### Point defects in crystals that contain arsenic: maximum shift of a host atom and maximum gap near the Fermi level

Here are the calculated maximum shift of a host atom and maximum gap near the Fermi level of 12 point defects in crystals that contain arsenic. Method: r2SCAN, run in VASP 6.6.1.

```
crystal     crystal structure                                                       defect  max. shift of a host atom (Å)  max. gap near the Fermi level (eV)
Al2GaSbAs2               P3m1  Ga-on-Al antisite (next to 1 As and 3 Sb), cell of 24 atoms                          0.022                                0.32
Al3As2P                 I-4m2            P-on-Al antisite (next to 4 As), cell of 30 atoms                          0.069                                1.23
In2AsP                    R3m                            Li interstitial, cell of 29 atoms                          0.072                                0.50
AlGa2As3               Cmc2_1                                 Ga vacancy, cell of 35 atoms                          0.125                                1.22
AlIn4AsP4                 R3m            Al-on-In antisite (site 3 of 4), cell of 30 atoms                          0.170                                1.01
Al6As5P                    Pm                            Al interstitial, cell of 25 atoms                          0.208                                0.27
Al4GaAsP4                  Cm                    P vacancy (site 1 of 4), cell of 29 atoms                          0.244                                1.12
AlIn4As4P                  Cm                   In vacancy (site 1 of 4), cell of 29 atoms                          0.382                                0.68
Al2AsP                     Cm                             P interstitial, cell of 37 atoms                          0.484                                0.74
Al3Sb2As                 Imm2                                 Sb vacancy, cell of 29 atoms                          0.711                                0.74
Sr3AsBr3                Pm-3m                            Br interstitial, cell of 29 atoms                          1.605                                2.21
Al4GaInAs6               C222                            In interstitial, cell of 25 atoms                          2.418                                0.66
```

Sorted by maximum gap near the Fermi level, the crystals show no clear pattern in maximum shift of a host atom. Of all crystals here, the Br interstitial in Sr3AsBr3 has the largest maximum gap near the Fermi level (2.21 eV) and the Al interstitial in Al6As5P the smallest maximum gap near the Fermi level (0.27 eV).